For 11 crystals that contain titanium we have calculated the volume per atom, formation energy and minimum direct gap with PBEsol, using VASP, and the results are collected in the following table. Unlike the other columns, the mean atomic mass is not calculated but follows from the formula alone.

| crystal | structure | volume per atom (Å³) | formation energy (eV/atom) | mean atomic mass (u) | minimum direct gap (eV) |
|---|---|---|---|---|---|
| Ti2SnPb3O9 | Pm | 12.9 | −2.101 | 65.34 | 2.2 |
| ZrTiCo2Sb2 | P-4m2 | 17.4 | −0.754 | 83.41 | 1.1 |
| TiSi3O8 | P-43m | 8.2 | −2.112 | 21.68 | 2.7 |
| Ba3Ti2SnO9 | Cmmm | 13.1 | −2.914 | 51.36 | 2.4 |
| HfTiN2O | Cm | 10.7 | −2.135 | 54.07 | 1.7 |
| YScTi2O7 | C2 | 13.7 | −3.406 | 31.05 | 3.8 |
| Ti2SnPb3O9 | Cmmm | 12.6 | −2.088 | 65.34 | 2.4 |
| NaTi2BiO6 | R3 | 11.6 | −2.531 | 42.37 | 2.7 |
| Hf3Ti3N4O6 | Cm | 12.5 | −2.659 | 51.94 | 2.1 |
| KYTi2O6 | P4/mmm | 11.4 | −3.111 | 31.97 | 2.0 |
| RbLaTiO4 | I4mm | 16.2 | −2.967 | 48.03 | 2.5 |

The largest minimum direct gap in the table belongs to YScTi2O7 (3.8 eV), the smallest to ZrTiCo2Sb2 (1.1 eV). As a broad tendency, the crystals with the larger minimum direct gap are those with the lower mean atomic mass, but the tendency admits exceptions. The tendency does not hold for Ti2SnPb3O9 (Cmmm) and KYTi2O6. Here the crystal with the larger minimum direct gap, Ti2SnPb3O9 (Cmmm) (2.4 eV against 2.0 eV), has the higher mean atomic mass: 65.34 u against 31.97 u.